# On the change in volume per atom and substitution energy of point defects in crystals that contain zirconium

Calculations with SevenNet-0+D3(BJ) in SevenNet yield the change in volume per atom and substitution energy for 9 point defects in crystals that contain zirconium. These values make up the table.

| crystal | crystal structure | defect | change in volume (%) | substitution energy (eV) |
|---|---|---|---|---|
| ZrHf2Se3S3 | P3m1 | Sb-doped, cell of 36 atoms | 3.645 | 2.844 |
| ZrHf3Se5S3 | Cm | I-doped, cell of 24 atoms | 2.425 | −0.018 |
| ZrSnS4 | P3m1 | In-doped, cell of 24 atoms | 0.896 | 0.175 |
| ZrHf3Te3Se5 | Pm | P-doped, cell of 24 atoms | −0.027 | 1.360 |
| ZrHf2Se4S2 | Cm | Cl-doped, cell of 27 atoms | −0.108 | −0.952 |
| ZrHfS4 | P-3m1 | Sb-doped, cell of 24 atoms | −0.434 | 3.838 |
| ZrZnO3 | R3c | Al-doped, cell of 40 atoms | −0.716 | −3.128 |
| ZrSnSe4 | P-3m1 | Bi-doped, cell of 24 atoms | −1.662 | 0.665 |
| ZrTi2Pb3O9 | Pmm2 | Cu-doped, cell of 30 atoms | −1.739 | 2.039 |

In these data, the substitution energy and the change in volume per atom appear unrelated. The defects are neutral. Their energies refer to atoms exchanged with the pure elements.